This entry records the density of states near the Fermi level and mean nearest-neighbour distance of 13 films with (001) faces that contain oxygen. The values came from PBEsol calculations run in Quantum ESPRESSO.

```
crystal            crystal structure                     film  DOS within 0.2 eV of the Fermi level (states/eV per atom)  mean nearest-neighbour distance (Å)
MgCo2O3(001)                       –  12 Å, Mg at the surface                                                      1.000                                2.049
IrO2(001)                   I4_1/amd                    4.8 Å                                                      0.978                                1.958
RhO2(001)                     rutile                    7.7 Å                                                      0.878                                1.901
Cd3Fe2O5(001)                      –  12 Å, Fe at the surface                                                      0.799                                2.176
Cd3Cu2O5(001)                      –  12 Å, Cu at the surface                                                      0.701                                2.187
Sr2CuO4(001)                  I4/mmm                   18.3 Å                                                      0.597                                2.077
VO2(001)                      rutile                    5.6 Å                                                      0.491                                1.773
LaTiO3(001)                     Pnma                    8.3 Å                                                      0.479                                2.029
LiTiO2(001)                 I4_1/amd                    4.2 Å                                                      0.316                                1.999
WO2(001)                    P4_2/mnm                    4.0 Å                                                      0.282                                1.947
AuSb2O6(001)                       –   7 Å, Sb at the surface                                                      0.263                                2.044
Mg5Zn3Cu2O10(001)                  –  11 Å, Cu at the surface                                                      0.227                                2.101
Ba2PdO3(001)                    Immm                    6.6 Å                                                      0.158                                2.270
```

At the top of the range for density of states near the Fermi level stood MgCo2O3(001) with 1.000 states/eV per atom, and at the bottom stood Ba2PdO3(001) with 0.158 states/eV per atom. Across these crystals, the mean nearest-neighbour distance showed no clear dependence on the density of states near the Fermi level.